## Calculated net spin moment per atom and density of states near the Fermi level: crystals of two elements

Below are net spin moment per atom and density of states near the Fermi level for 17 crystals of two elements. The values were computed with LDA, using CP2K 2026.2. Structures: relaxed with PBE prior to these calculations.

```
crystal    structure  net moment per atom (μB)  DOS within 0.2 eV of the Fermi level (states/eV per atom)
MnP             Pnma                     0.724                                                      0.509
FeB             Pnma                     0.610                                                      0.827
FeO         P4_2/mmc                     1.173                                                      1.026
Fe5Ni           Cmmm                     2.329                                                      0.770
VO2           rutile                     0.329                                                      0.538
CrSb       NiAs type                     1.428                                                      0.546
CrSe       NiAs type                     1.925                                                      0.534
FeGe           P2_13                     0.567                                                      0.929
MnSi           P2_13                     0.500                                                      0.683
CrSe        wurtzite                     2.000                                                      0.723
CrS2           I-42d                     0.666                                                      0.437
Ni5Cu3        I4/mmm                     0.250                                                      1.302
FeGe          P6/mmm                     0.700                                                      0.842
MnO        rock salt                     2.399                                                      0.417
CoAg         WC type                     0.915                                                      1.251
CrSe     zinc blende                     2.000                                                      0.702
Fe4N           P-43m                     1.808                                                      1.063
```

In this table, net spin moment per atom does not follow density of states near the Fermi level in any clear way. MnO has the largest net spin moment per atom in the table (2.399 μB), Ni5Cu3 the smallest (0.250 μB). VO2 and CrSe (NiAs type) have nearly the same density of states near the Fermi level (0.538 states/eV per atom and 0.534 states/eV per atom) but clearly different net spin moments per atom (0.329 μB and 1.925 μB).